For 10 point defects in crystals that contain tungsten, the density of states near the Fermi level and distance to the site's neighbours were calculated with r2SCAN using the unnamed code, and the results are given below.

```json
[
  {"crystal": "Ti2WMoSi4", "crystal structure": "Pmm2", "defect": "25% Ge, +1.5% biaxial strain in the (001) plane", "DOS within 0.4 eV of the Fermi level (states/eV per atom)": 0.42, "mean distance to neighbours (Å)": 2.79},
  {"crystal": "W3Mo2", "crystal structure": "Fmmm", "defect": "8.33% Nb", "DOS within 0.4 eV of the Fermi level (states/eV per atom)": 0.50, "mean distance to neighbours (Å)": 2.75},
  {"crystal": "W2B", "crystal structure": "I4/mcm", "defect": "V-doped, cell of 24 atoms", "DOS within 0.4 eV of the Fermi level (states/eV per atom)": 0.50, "mean distance to neighbours (Å)": 2.73},
  {"crystal": "TaWS4", "crystal structure": "–", "defect": "Nb-doped, sheet, cell of 36 atoms", "DOS within 0.4 eV of the Fermi level (states/eV per atom)": 0.36, "mean distance to neighbours (Å)": 2.46},
  {"crystal": "TaWMoP3", "crystal structure": "P3m1", "defect": "C-doped, cell of 24 atoms", "DOS within 0.4 eV of the Fermi level (states/eV per atom)": 0.37, "mean distance to neighbours (Å)": 2.36},
  {"crystal": "WN", "crystal structure": "P6_3/mmc", "defect": "Nb-doped, cell of 32 atoms", "DOS within 0.4 eV of the Fermi level (states/eV per atom)": 0.31, "mean distance to neighbours (Å)": 2.26},
  {"crystal": "VWN2", "crystal structure": "Pmm2", "defect": "Nb-doped, cell of 32 atoms", "DOS within 0.4 eV of the Fermi level (states/eV per atom)": 0.44, "mean distance to neighbours (Å)": 2.16},
  {"crystal": "WSiC2", "crystal structure": "R3m", "defect": "Ga-doped, cell of 28 atoms", "DOS within 0.4 eV of the Fermi level (states/eV per atom)": 0.34, "mean distance to neighbours (Å)": 2.06},
  {"crystal": "TiW2MoO8", "crystal structure": "Cm", "defect": "6.25% N", "DOS within 0.4 eV of the Fermi level (states/eV per atom)": 0.20, "mean distance to neighbours (Å)": 1.94},
  {"crystal": "RuWO4", "crystal structure": "P-42_1m", "defect": "N-doped, cell of 24 atoms", "DOS within 0.4 eV of the Fermi level (states/eV per atom)": 0.22, "mean distance to neighbours (Å)": 1.90}
]
```

For most crystals in the table, a larger distance to the site's neighbours is accompanied by a higher density of states near the Fermi level. One deviation is found for Nb-doped TaWS4 and Nb-doped VWN2. The distance to the site's neighbours is 2.46 Å for Nb-doped TaWS4 and 2.16 Å for Nb-doped VWN2, while the density of states near the Fermi level is 0.36 states/eV per atom and 0.44 states/eV per atom, so the density of states near the Fermi level of Nb-doped TaWS4 is lower despite its larger distance to the site's neighbours. Among the listed crystals, the distance to the site's neighbours of Ti2WMoSi4 with 25% Ge is largest and that of N-doped RuWO4 is smallest, with 2.79 Å and 1.90 Å respectively.